### Computed maximum zone-centre phonon frequency without LO shift, minimum direct gap and mean nearest-neighbour distance for crystals of space group Immm that contain oxygen

We calculate maximum zone-centre phonon frequency without LO shift, minimum direct gap and mean nearest-neighbour distance for 8 crystals of space group Immm that contain oxygen with PBE, running the unnamed code, and list the results below.

```
crystal	max. phonon at Γ, no LO shift (cm⁻¹)	minimum direct gap (eV)	mean nearest-neighbour distance (Å)
Zr2GeO6	640	1.012	2.1402
Zr2TiO6	640	1.789	2.1369
Zr3HfO8	753	3.640	2.1089
Zr2HfTiO8	763	2.597	2.0329
Li2PdO2	586	1.693	1.9693
HfTiGe2O8	788	1.448	1.9478
HfTiSi2O8	845	1.407	1.8525
Si3SnO8	886	3.286	1.8117
```

The maximum zone-centre phonon frequency without LO shift spans from 586 cm⁻¹ for Li2PdO2 to 886 cm⁻¹ for Si3SnO8. The mean nearest-neighbour distance and the maximum zone-centre phonon frequency without LO shift tend to move in opposite directions: a larger mean nearest-neighbour distance usually comes with a lower maximum zone-centre phonon frequency without LO shift. Zr3HfO8 and Li2PdO2 do not fit the tendency. With the larger mean nearest-neighbour distance (2.1089 Å against 1.9693 Å), Zr3HfO8 still has the higher maximum zone-centre phonon frequency without LO shift (753 cm⁻¹ against 586 cm⁻¹). Mean maximum zone-centre phonon frequency without LO shift: 787 cm⁻¹ for the 4 crystals that contain hafnium, 688 cm⁻¹ for all others.